Listed below are 14 crystals of four elements together with their density, volume per atom and Fermi velocity, as calculated with AM05 using Quantum ESPRESSO.

| crystal | density (g/cm³) | volume per atom (Å³) | mean Fermi velocity (×10⁵ m/s) |
|---|---|---|---|
| HgPbSeS (P4/mmm) | 8.803 | 24.467 | 6.1 |
| CdPbSeS (P4/mmm) | 7.371 | 24.253 | 6.7 |
| ZnPbSeS (P4/mmm) | 7.087 | 22.469 | 7.2 |
| NiCuTeSe (R3m) | 8.003 | 17.055 | 5.5 |
| NiCuAuSn (F-43m) | 12.129 | 14.989 | 7.2 |
| NiCuAgSn (F-43m) | 9.792 | 14.789 | 7.2 |
| TaMoAsC (P3m1) | 11.362 | 13.293 | 3.2 |
| TiInFeCo (F-43m) | 8.712 | 13.221 | 2.2 |
| TaMoCS (P3m1) | 10.656 | 12.505 | 5.3 |
| ZrHfCN (P4/mmm) | 10.219 | 12.014 | 8.6 |
| TiGaFeCo (F-43m) | 8.241 | 11.706 | 2.3 |
| ZrMoCN (P4/mmm) | 8.054 | 10.989 | 6.0 |
| ZrSiCN (P4/mmm) | 5.502 | 10.965 | 10.8 |
| TaMoCO (P3m1) | 11.851 | 10.680 | 3.9 |

Knowing the volume per atom of a crystal in this table gives no clear indication of its Fermi velocity. The mean volume per atom is 23.730 Å³ among the 3 crystals that contain lead and 12.928 Å³ among the others.